Here you will find 17 point defects in crystals that contain iridium with their outward shift of the neighbours, maximum shift of a host atom and defect formation energy, each value calculated using MACE-MPA-0 as implemented in MACE 0.3.16.

```
crystal     crystal structure                                                                             defect  mean outward shift of neighbours (Å)  max. shift of a host atom (Å)  defect formation energy (eV)
IrO2                     Cmmm  Ir vacancy (site 2 of 2), +1% biaxial strain in the (110) plane, cell of 23 atoms                                  0.17                            0.2                         -0.12
Co3Ir                   P-6m2                                                Co-on-Ir antisite, cell of 36 atoms                                 -0.03                            0.0                          0.01
IrMo                  WC type                                                Ir-on-Mo antisite, cell of 36 atoms                                 -0.01                            0.0                          0.22
IrGeP                  Pmn2_1                                                 Ge-on-P antisite, cell of 24 atoms                                  0.09                            0.1                          0.72
Pt6RhIr                 P-6m2                                         Pt vacancy (site 1 of 2), cell of 23 atoms                                 -0.06                            0.2                          0.86
PtIr                     R-3m                                                       Pt vacancy, cell of 31 atoms                                 -0.06                            0.1                          1.03
Ir                        hcp                                                       Ir vacancy, cell of 35 atoms                                 -0.04                            0.0                          1.44
TiIrSi2                P2_1/m                                                       Ti vacancy, cell of 31 atoms                                 -0.13                            0.3                          1.51
SrIrO3                   Cmcm                                                       Ir vacancy, cell of 29 atoms                                  0.25                            0.6                          1.53
Al3CoCuIr                P4mm                  Co-on-Al antisite (next to 6 Al, 4 Co and 4 Ir), cell of 24 atoms                                 -0.01                            0.1                          1.68
IrTe2                    Pa-3                                                Te-on-Ir antisite, cell of 24 atoms                                  0.23                            0.2                          2.49
Al4CoCu2Ir               Cmm2                                         Al vacancy (site 2 of 3), cell of 31 atoms                                 -0.03                            0.1                          2.56
Ba2IrO4                I4/mmm                                         O vacancy (next to 2 Ir), cell of 34 atoms                                 -0.26                            0.3                          2.76
BaIr2O6                 P-31m                                                        O vacancy, cell of 26 atoms                                 -0.18                            0.3                          2.79
K4IrO4                   I4/m                                                        O vacancy, cell of 35 atoms                                  0.32                            0.3                          3.40
AlIr                CsCl type                                                Al-on-Ir antisite, cell of 32 atoms                                  0.07                            0.1                          4.36
TiIrO4                   Cmmm                                                Ir-on-Ti antisite, cell of 24 atoms                                  0.03                            0.1                          6.27
```

Within this table, the outward shift of the neighbours and the maximum shift of a host atom look unrelated.